Gathered in the table are 6 beryllium-doped crystals, together with their substitution energy, change in volume per atom and distance to the site's neighbours as calculated with SevenNet 0.13.0 using SevenNet-l3i5.

```
crystal    crystal structure                      defect  substitution energy (eV)  change in volume (%)  mean distance to neighbours (Å)
Mg2CdSeS2             Cmc2_1  Be-doped, cell of 36 atoms                       1.1                 −2.41                            2.213
AlAs                wurtzite  Be-doped, cell of 36 atoms                       0.7                 −1.55                            2.322
AlGa2Sb3                P3m1  Be-doped, cell of 24 atoms                       0.5                 −3.32                            2.486
Co                       fcc  Be-doped, cell of 27 atoms                      −0.5                 −1.35                            2.481
BSb              zinc blende  Be-doped, cell of 32 atoms                      −0.5                  1.41                            2.402
CuBS2                  I-42d  Be-doped, cell of 32 atoms                      −1.3                  1.91                            2.087
```

In most of these crystals a higher substitution energy is matched by a smaller change in volume per atom, although this holds as a tendency rather than a rule. One departure from the trend concerns Be-doped Mg2CdSeS2 and Be-doped AlGa2Sb3. Although the substitution energy of Be-doped Mg2CdSeS2 is higher, at 1.1 eV compared with 0.5 eV, its change in volume per atom is larger, −2.41 % against −3.32 %. The largest change in volume per atom in the set belongs to Be-doped CuBS2 (1.91 %), and the smallest to Be-doped AlGa2Sb3 (−3.32 %). The defect energies are for neutral defects, with atoms exchanged with the pure elements.